**Computed density and volume per atom for crystals of space group Imm2**

Below are calculated density and volume per atom for 16 crystals of space group Imm2. The values come from SevenNet-0 calculations run in SevenNet. Unlike the other columns, the mean atomic mass does not come from the calculations but from the formula.

```json
[
  {"crystal": "Si11Ge3", "density (g/cm³)": 3.0, "mean atomic mass (u)": 38, "volume per atom (Å³)": 21.03},
  {"crystal": "TiNbO4", "density (g/cm³)": 3.0, "mean atomic mass (u)": 34, "volume per atom (Å³)": 18.64},
  {"crystal": "Si7Ge3", "density (g/cm³)": 3.2, "mean atomic mass (u)": 41, "volume per atom (Å³)": 21.28},
  {"crystal": "CaZn2Si2", "density (g/cm³)": 4.1, "mean atomic mass (u)": 45, "volume per atom (Å³)": 18.45},
  {"crystal": "Si2Ge3C", "density (g/cm³)": 4.5, "mean atomic mass (u)": 48, "volume per atom (Å³)": 17.73},
  {"crystal": "SiGe3", "density (g/cm³)": 4.5, "mean atomic mass (u)": 61, "volume per atom (Å³)": 22.82},
  {"crystal": "Ti2SO", "density (g/cm³)": 4.7, "mean atomic mass (u)": 36, "volume per atom (Å³)": 12.83},
  {"crystal": "SiGe5", "density (g/cm³)": 4.7, "mean atomic mass (u)": 65, "volume per atom (Å³)": 22.99},
  {"crystal": "SiGeSn2", "density (g/cm³)": 4.9, "mean atomic mass (u)": 85, "volume per atom (Å³)": 28.80},
  {"crystal": "AlGaInSb3", "density (g/cm³)": 4.9, "mean atomic mass (u)": 96, "volume per atom (Å³)": 32.26},
  {"crystal": "AlIn2Sb2As", "density (g/cm³)": 5.0, "mean atomic mass (u)": 96, "volume per atom (Å³)": 31.75},
  {"crystal": "Ga3As2N", "density (g/cm³)": 5.3, "mean atomic mass (u)": 62, "volume per atom (Å³)": 19.42},
  {"crystal": "ZnCd2Te3", "density (g/cm³)": 5.5, "mean atomic mass (u)": 112, "volume per atom (Å³)": 33.97},
  {"crystal": "ZrHfAlN3", "density (g/cm³)": 8.4, "mean atomic mass (u)": 56, "volume per atom (Å³)": 11.17},
  {"crystal": "HfTaNbN3", "density (g/cm³)": 12.1, "mean atomic mass (u)": 82, "volume per atom (Å³)": 11.29},
  {"crystal": "TaWC2", "density (g/cm³)": 14.5, "mean atomic mass (u)": 97, "volume per atom (Å³)": 11.09}
]
```

Where the mean atomic mass is higher, the density is usually higher too. The trend does not hold for SiGeSn2 compared with ZrHfAlN3. With a mean atomic mass of 85 u against 56 u, SiGeSn2 still has the lower density, 4.9 g/cm³ against 8.4 g/cm³.

The lower density of SiGeSn2 relative to ZrHfAlN3 comes from its volume per atom (28.80 Å³ against 11.17 Å³), which outweighs its higher mean atomic mass. The mean density is 8.6 g/cm³ for the 3 crystals that contain nitrogen and 5.1 g/cm³ for all others.